Calculated formation energy, density and volume per atom of crystals of space group P6_222

For 12 crystals of space group P6_222, we calculated formation energy, density and volume per atom with PET-OMat-S in UPET 0.3.1. The results are in the table. The mean atomic mass was not computed. It is taken from each formula.

```
crystal  formation energy (eV/atom)  density (g/cm³)  mean atomic mass (u)  volume per atom (Å³)
LaAl2P                       -0.432             4.26                  56.0                  21.8
YAl2P                        -0.331             3.53                  43.5                  20.5
MoSn2                         0.212             9.23                 111.1                  20.0
Mg2Pd                        -0.523             4.46                  51.7                  19.2
TaAl2                        -0.084             7.73                  78.3                  16.8
NbGe2                        -0.341             7.98                  79.4                  16.5
Al2Si                         0.163             2.84                  27.3                  16.0
TaSi2                        -0.468             8.93                  79.0                  14.7
TaVSi4                       -0.450             6.88                  57.4                  13.8
MoSi2                        -0.449             6.22                  50.7                  13.5
VSi2                         -0.482             4.63                  35.7                  12.8
MoC2                          1.171             7.57                  40.0                   8.8
```

MoSn2 has the highest density, at 9.23 g/cm³. Al2Si has the lowest density, at 2.84 g/cm³. The mean atomic mass and the density mostly go together: a higher mean atomic mass usually means a higher density. LaAl2P is an exception. Its mean atomic mass is higher than that of MoC2 (56.0 u against 40.0 u), but its density is lower (4.26 g/cm³ against 7.57 g/cm³). For LaAl2P, the volume per atom is 21.8 Å³. For MoC2, it is 8.8 Å³. Because density is mean atomic mass divided by volume per atom, this extra room makes LaAl2P the less dense one despite its heavier atoms. Of the crystals, 4 contain aluminium. Their mean density is 4.59 g/cm³, against 6.99 g/cm³ for the others.